# Crystals that contain vanadium: maximum atomic spin moment and density of states near the Fermi level

The table below gives the maximum atomic spin moment and density of states near the Fermi level of 7 crystals that contain vanadium, calculated with RPBE in SIESTA 5.4.2.

| crystal | max. spin moment of an atom (μB) | DOS within 0.2 eV of the Fermi level (states/eV per atom) |
|---|---|---|
| TiVO4 (Cmmm) | 1.0 | 0.52 |
| VO2 (P4_2/mnm) | 1.1 | 0.53 |
| Hf2Ti2VN5 (I4mm) | 1.4 | 0.53 |
| HfVCo4Si4 (Cmmm) | 1.7 | 0.64 |
| VCrO4 (Cmmm) | 2.3 | 0.37 |
| VO (rock salt) | 2.4 | 1.02 |
| VMnO4 (Cmmm) | 3.0 | 0.33 |

The highest density of states near the Fermi level belongs to VO (1.02 states/eV per atom), and the lowest density of states near the Fermi level to VMnO4 (0.33 states/eV per atom). There is no evident connection between the density of states near the Fermi level and the maximum atomic spin moment among these crystals.